# Calculated maximum gap near the Fermi level and maximum atomic spin moment of point defects in crystals that contain zinc

In the table I have put together the maximum gap near the Fermi level and maximum atomic spin moment of 6 point defects in crystals that contain zinc. I calculated every value myself in VASP at the HSE06 level. The atomic positions and cell shapes come from a relaxation that I had done before with PBEsol.

| crystal | crystal structure | defect | max. gap near the Fermi level (eV) | max. spin moment of an atom (μB) |
|---|---|---|---|---|
| ZnIn4CdO8 | F-43m | In vacancy, cell of 27 atoms | 0.9 | 0.501 |
| ZnCdHgSe3 | Imm2 | Hg vacancy, cell of 29 atoms | 1.0 | 0.144 |
| K4ZnP2 | R-3m | Se-doped, cell of 28 atoms | 1.1 | 0.017 |
| CdZnS2 | Cmc2_1 | 12.5% Sb, −2% biaxial strain in the (10-10) plane | 1.3 | 0.281 |
| ZnSe | wurtzite | As-doped, +2% biaxial strain in the (0001) plane, cell of 36 atoms | 1.9 | 0.162 |
| MgZnO2 | R-3m | Zn vacancy, cell of 27 atoms | 4.2 | 0.196 |

Comparing the maximum atomic spin moment with the maximum gap near the Fermi level, I did not see a consistent pattern in these crystals. The maximum gap near the Fermi level ranges from 0.9 eV for the In vacancy in ZnIn4CdO8 to 4.2 eV for the Zn vacancy in MgZnO2. If I only take the 3 crystals that contain cadmium, the mean maximum gap near the Fermi level is 1.1 eV. The other crystals give a mean of 2.4 eV.